Below you find the band gap and volume per atom for 16 crystals that contain bromine. The numbers are calculated values. We used r2SCAN+D4 in VASP 6.6.1. Unlike the other columns, the mean atomic mass depends only on the formula.

| crystal | structure | band gap (eV) | volume per atom (Å³) | mean atomic mass (u) |
|---|---|---|---|---|
| BiBr | C2/m | 0.866 | 35.3 | 144 |
| CdHgI2Br2 | Pmm2 | 1.862 | 37.3 | 121 |
| BiSBr | Pnma | 2.304 | 27.7 | 107 |
| SbBr3 | C2/m | 2.476 | 34.2 | 90 |
| BiBrO | P4/nmm | 2.562 | 21.1 | 102 |
| Cs3SbBr6 | Fm-3m | 3.157 | 46.0 | 100 |
| CaCdBr4 | P2/m | 3.637 | 31.0 | 79 |
| Cs3BiBr6 | Fm-3m | 3.844 | 47.3 | 109 |
| K2IBr | P4/mmm | 3.915 | 35.0 | 71 |
| RbCaIBr2 | Pmma | 4.219 | 39.4 | 82 |
| CsRbIBr | P4/mmm | 4.446 | 50.4 | 106 |
| KBr | CsCl type | 4.832 | 30.9 | 60 |
| KBr | zinc blende | 4.862 | 49.5 | 60 |
| RbBr | rock salt | 4.917 | 41.1 | 83 |
| NaBr | rock salt | 5.098 | 25.6 | 51 |
| KBr | rock salt | 5.105 | 35.6 | 60 |

In most cases a higher mean atomic mass goes with a smaller band gap. The tendency does not always hold. For Cs3BiBr6 the mean atomic mass is 109 u, for SbBr3 it is 90 u. The band gap of Cs3BiBr6 is 3.844 eV, which is larger than the 2.476 eV of SbBr3. Compare CsRbIBr with CaCdBr4 as well. For CsRbIBr, the mean atomic mass is higher: 106 u against 79 u. The band gap of CsRbIBr is larger all the same, with 4.446 eV against 3.637 eV. A similar mean atomic mass does not mean a similar band gap. BiSBr and CsRbIBr show this: 107 u and 106 u for the mean atomic mass, but 2.304 eV and 4.446 eV for the band gap. Of all crystals here, KBr (rock salt) has the largest band gap: 5.105 eV. BiBr has the smallest band gap: 0.866 eV. Look at NaBr 5.098 eV, KBr (rock salt) 5.105 eV, RbBr 4.917 eV. One element goes down the group, but the band gap does not change in one direction.